### Results for titanium vacancies: defect formation energy and density of states near the Fermi level

The defect formation energy and density of states near the Fermi level shown here for 16 titanium vacancies come from PBE calculations run in GPAW 26.7.0.

```
crystal     crystal structure                                                                               defect  defect formation energy (eV)  DOS within 0.4 eV of the Fermi level (states/eV per atom)
NaTiO2                   R-3m                                                         Ti vacancy, cell of 27 atoms                          0.83                                                       0.27
Ti4Si3Ge                 Fmmm                                           Ti vacancy (site 2 of 2), cell of 31 atoms                          1.54                                                       0.69
TiZnGa2                P4/mmm                                                         Ti vacancy, cell of 31 atoms                          1.56                                                       0.37
Ti2SiGe                  Pmmm  Ti vacancy (site 2 of 2), −1.2% biaxial strain in the (100) plane, cell of 31 atoms                          1.71                                                       0.69
HfTiN2                   Cmmm                                           Ti vacancy (site 1 of 2), cell of 23 atoms                          2.16                                                       0.33
TiTaAl6                P4/mmm                                                         Ti vacancy, cell of 31 atoms                          2.57                                                       0.32
HfTiSi4                  Amm2                                                         Ti vacancy, cell of 29 atoms                          2.61                                                       0.25
TiAl6W                 P4/mmm                                                         Ti vacancy, cell of 31 atoms                          2.68                                                       0.40
ZrTiSi4                  Amm2                                                         Ti vacancy, cell of 29 atoms                          2.79                                                       0.26
TiNb2CN2                 I4mm                                                         Ti vacancy, cell of 29 atoms                          2.84                                                       0.39
ZrTiN2                   R-3m                                                         Ti vacancy, cell of 27 atoms                          2.85                                                       0.30
Ti2N                 P4_2/mnm                                                         Ti vacancy, cell of 23 atoms                          3.66                                                       0.63
Ti4CN3                   Cmmm                                   Ti vacancy (next to 2 C and 4 N), cell of 31 atoms                          4.60                                                       0.31
TiNb3Al2C2               P3m1                                                         Ti vacancy, cell of 31 atoms                          4.81                                                       0.39
TiWC                     P3m1                                                         Ti vacancy, cell of 26 atoms                          5.02                                                       0.53
Ti2CN                    R-3m                                                         Ti vacancy, cell of 27 atoms                          5.58                                                       0.22
```

The defect formation energy doesn't follow the density of states near the Fermi level in any obvious pattern across this table. The defect energies are for neutral defects, with atoms taken from or given to the pure elements.